This table covers 8 crystals of space group Fmmm that contain tungsten. Their densities of states near the Fermi level were calculated with PBEsol using Quantum ESPRESSO. The crystal structures had been relaxed with PBE before these calculations. The column of mean atomic masses is taken from the formulas and not from the calculations.

| crystal | DOS within 0.2 eV of the Fermi level (states/eV per atom) | mean atomic mass (u) |
|---|---|---|
| W2MoSi6 | 0.08 | 70.24 |
| WMo2 | 0.58 | 125.25 |
| NbW2Mo2 | 0.49 | 130.50 |
| TiW2 | 1.01 | 138.52 |
| NbW2 | 0.46 | 153.53 |
| W2Mo | 0.52 | 154.54 |
| VW4 | 0.46 | 157.26 |
| TaW2 | 0.46 | 182.88 |

In this set the density of states near the Fermi level is highest for TiW2 (1.01 states/eV per atom) and lowest for W2MoSi6 (0.08 states/eV per atom). Sorting the table by mean atomic mass does not bring the densities of states near the Fermi level into any clear order.